This page collects the estimated Vickers hardness, elastic constant C12, maximum zone-centre phonon frequency without LO shift and longitudinal speed of sound of 9 crystals of space group R3m, as calculated with PET-OMAD-S in UPET 0.3.1.

| crystal | estimated Vickers hardness (GPa) | C12 (GPa) | max. phonon at Γ, no LO shift (cm⁻¹) | longitudinal speed of sound (km/s) |
|---|---|---|---|---|
| Si4SnC5 | 21 | 103.59 | 900 | 9.5 |
| InAlN2 | 11 | 101.85 | 712 | 6.8 |
| Al4Ga3As2P5 | 6 | 49.72 | 456 | 6.2 |
| B5Sb4As | 11 | 51.67 | 648 | 5.7 |
| GaBSbP | 8 | 51.67 | 681 | 5.6 |
| Si4Ge4SnC | 5 | 54.09 | 728 | 5.3 |
| Al3In2As5 | 4 | 41.27 | 365 | 4.7 |
| In2AsP | 4 | 40.74 | 304 | 4.3 |
| In4SbAs2P | 4 | 35.32 | 303 | 3.9 |

Of all the entries, Si4SnC5 comes out with the highest longitudinal speed of sound (9.5 km/s) and In4SbAs2P with the lowest longitudinal speed of sound (3.9 km/s). There is a general tendency here: where the estimated Vickers hardness is higher, the longitudinal speed of sound is usually higher as well. This does not hold for B5Sb4As and Al4Ga3As2P5. The estimated Vickers hardness of B5Sb4As is higher (11 GPa against 6 GPa), but its longitudinal speed of sound of 5.7 km/s is lower than the 6.2 km/s of Al4Ga3As2P5. Of the crystals in the table, 5 contain arsenic. Their mean longitudinal speed of sound is 5.0 km/s, while that of the others is 6.8 km/s.